Computed band gap, electron affinity, mean nearest-neighbour distance and surface energy for films that contain oxygen

The table below has 13 films that contain oxygen in it. The columns are band gap, electron affinity, mean nearest-neighbour distance and surface energy. None of it is measured. It all comes from PBE runs in Quantum ESPRESSO.

| crystal | crystal structure | film | band gap (eV) | electron affinity (eV) | mean nearest-neighbour distance (Å) | surface energy (J/m²) |
|---|---|---|---|---|---|---|
| CaMnO3(100) | Pnma | 10.7 Å | 0.349 | 5.134 | 1.93 | 0.90 |
| TiSiO4(100) | Pmn2_1 | 7.1 Å | 1.544 | 4.351 | 1.74 | 1.59 |
| Sc2O3(0001) | P-3m1 | 11.1 Å | 3.833 | 3.124 | 2.12 | 0.42 |
| SnSiO4(110) | I4_1/amd | 11.6 Å | 1.757 | 6.135 | 1.73 | 0.94 |
| Y2Si2O7(110) | C2/m | 5.4 Å | 3.701 | 2.397 | 1.74 | 1.02 |
| CaSO4(110) | F-43m | 6.0 Å | 5.096 | 2.308 | 1.61 | 0.18 |
| MgO(110) | rock salt | 16.5 Å | 2.130 | 2.536 | 2.09 | 2.14 |
| MgZnO2(11-20) | P3m1 | 9.9 Å | 2.073 | 3.707 | 1.95 | 1.09 |
| Cu3AgO2(0001) | R-3m | 12.5 Å | 0.853 | 4.462 | 1.92 | 0.18 |
| SiGeO4(001) | P2_1/c | 4.7 Å | 4.086 | 3.985 | 1.66 | 0.68 |
| HfSiO4(110) | F-43m | 8.7 Å | 0.708 | 5.163 | 1.68 | 1.54 |
| Ga2O3(100) | C2/m | 18.2 Å | 2.042 | 4.993 | 1.89 | 0.47 |
| TiWO5(100) | Pmn2_1 | 7.6 Å | 2.228 | 4.693 | 1.78 | 0.44 |

Put the electron affinity next to the band gap. Mostly, when one goes up, the other goes down. But look at SiGeO4(001) and MgO(110). SiGeO4(001) has the larger electron affinity, 3.985 eV against 2.536 eV. Yet its band gap is larger: 4.086 eV against 2.130 eV.